Below are the work function, surface energy, density of states near the Fermi level and mean nearest-neighbour distance of 10 films with (110) faces that contain silicon. They were calculated, not measured. The method was r2SCAN, and the program was the unnamed code.

```
crystal          crystal structure    film  work function (eV)  surface energy (J/m²)  DOS within 0.2 eV of the Fermi level (states/eV per atom)  mean nearest-neighbour distance (Å)
NiPtSi2(110)                Pmc2_1   8.8 Å                4.87                  1.434                                                       0.35                                2.296
FeSi(110)                CsCl type  17.4 Å                4.97                  1.855                                                       0.24                                2.326
TiNbSi4(110)                  F222   6.2 Å                4.19                  2.493                                                       0.55                                2.436
IrRuSiGe(110)                 P4mm  10.3 Å                4.88                  1.202                                                       0.45                                2.488
TiVSi2Ge2(110)                F222   8.2 Å                4.12                  2.060                                                       0.69                                2.491
TiSi2(110)                    Fddd   8.2 Å                3.99                  2.304                                                       0.54                                2.496
HfTiSi2Ge2(110)               F222   6.4 Å                4.71                  1.538                                                       0.41                                2.505
HfTiSi4(110)                  F222   8.5 Å                4.10                  2.204                                                       0.54                                2.514
LaPt2Si2(110)               P4/nmm   4.3 Å                3.89                  1.360                                                       0.64                                2.522
ThSi2(110)                I4_1/amd   5.8 Å                3.66                  0.990                                                       0.54                                2.603
```

No crystal in the table exceeds the work function of FeSi(110), which is 4.97 eV. None falls below that of ThSi2(110), which is 3.66 eV. Where the mean nearest-neighbour distance is larger, the work function is mostly smaller. HfTiSi2Ge2(110) does not fit this pattern when set beside TiVSi2Ge2(110). Its mean nearest-neighbour distance is larger, 2.505 Å against 2.491 Å. Its work function is larger, 4.71 eV against 4.12 eV.